### Maximum atomic spin moment and gap between filled and empty levels for a set of point defects in crystals that contain oxygen

For 6 point defects in crystals that contain oxygen, we calculated the maximum atomic spin moment and gap between filled and empty levels with RS-DDH, using the unnamed code. The results are collected in the table. For the structure relaxation, r2SCAN was used, which is not the method behind the values shown here.

| crystal | crystal structure | defect | max. spin moment of an atom (μB) | gap between filled and empty levels (eV) |
|---|---|---|---|---|
| BiFeO3 | R3c | Se-doped, cell of 40 atoms | 3.9 | 0.38 |
| Sr2Ti3O8 | C2/m | Ta-doped, cell of 26 atoms | 0.7 | 1.09 |
| AlCuO2 | P6_3/mmc | Pd-doped, cell of 32 atoms | 0.4 | 1.16 |
| Ni2SiO4 | spinel | As-doped, cell of 56 atoms | 1.7 | 1.49 |
| MoO3 | P2_1/c | Lu-doped, cell of 32 atoms | 0.9 | 1.90 |
| CaTiO3 | Pnma | V-doped, cell of 40 atoms | 0.8 | 2.55 |

For these crystals, knowing the gap between filled and empty levels tells you little about the maximum atomic spin moment.